## Crystals that contain copper, calculated Young's modulus and density

The following values of Young's modulus and density were calculated for 7 crystals that contain copper with LDA, using CP2K.

```json
[
  {"crystal": "LaNi2Cu3 (Cmmm)", "Young's modulus (GPa)": 153, "density (g/cm³)": 8.77},
  {"crystal": "AlCuAg (P3m1)", "Young's modulus (GPa)": 111, "density (g/cm³)": 7.75},
  {"crystal": "Cu3N (ReO3 type)", "Young's modulus (GPa)": 118, "density (g/cm³)": 6.45},
  {"crystal": "InCuSe2 (I-42d)", "Young's modulus (GPa)": 65, "density (g/cm³)": 5.91},
  {"crystal": "ZnInCuSe3 (Cm)", "Young's modulus (GPa)": 70, "density (g/cm³)": 5.78},
  {"crystal": "InCuSeS (Pmm2)", "Young's modulus (GPa)": 69, "density (g/cm³)": 5.48},
  {"crystal": "InCuBr4 (P2/m)", "Young's modulus (GPa)": 28, "density (g/cm³)": 5.48}
]
```

LaNi2Cu3 shows the highest Young's modulus, 153 GPa, while InCuBr4 shows the lowest Young's modulus, 28 GPa. The Young's modulus and the density generally rise together across the table. The tendency does not hold for Cu3N and AlCuAg. The Young's modulus of Cu3N is higher, 118 GPa against 111 GPa, but its density, 6.45 g/cm³, is lower than that of AlCuAg, 7.75 g/cm³. The 4 crystals that contain indium have a mean Young's modulus of 58 GPa, the others one of 127 GPa.